For 10 crystals that contain zirconium, the band gaps listed here were calculated with HSE03, using the unnamed code. Before these calculations, the structures were relaxed with another method, r2SCAN. The mean atomic mass is given by the chemical formula alone and was not calculated.

| crystal | structure | band gap (eV) | mean atomic mass (u) |
|---|---|---|---|
| Ca2ZrHfO6 | P4/mmm | 4.77 | 44.6 |
| BaCaZr2O6 | Fm-3m | 4.53 | 45.6 |
| LaZrAlPbO6 | F-43m | 4.41 | 56.0 |
| BaZrAl2O6 | R32 | 4.28 | 37.9 |
| ZrTi3O8 | P2 | 4.12 | 30.2 |
| ZrTiPb2O6 | R3m | 3.86 | 64.9 |
| BaNaZrBiO6 | F-43m | 2.78 | 55.7 |
| ZrTiCo2As2 | P-4m2 | 1.53 | 67.8 |
| ZrTiCo2Sb2 | P-4m2 | 1.29 | 83.4 |
| ZrHfPd6 | P4/mmm | 0.00 | 113.5 |

- Across the table, the band gap is largest for Ca2ZrHfO6 (4.77 eV) and smallest for ZrHfPd6 (0.00 eV).
- Crystals with a larger band gap mostly have a lower mean atomic mass.
- One exception is BaCaZr2O6: its band gap is larger than that of ZrTi3O8 (4.53 eV against 4.12 eV), yet its mean atomic mass, 45.6 u, is higher than that of ZrTi3O8, 30.2 u.
- Splitting the table, the 7 crystals that contain oxygen average 4.11 eV in band gap, and the rest 0.94 eV.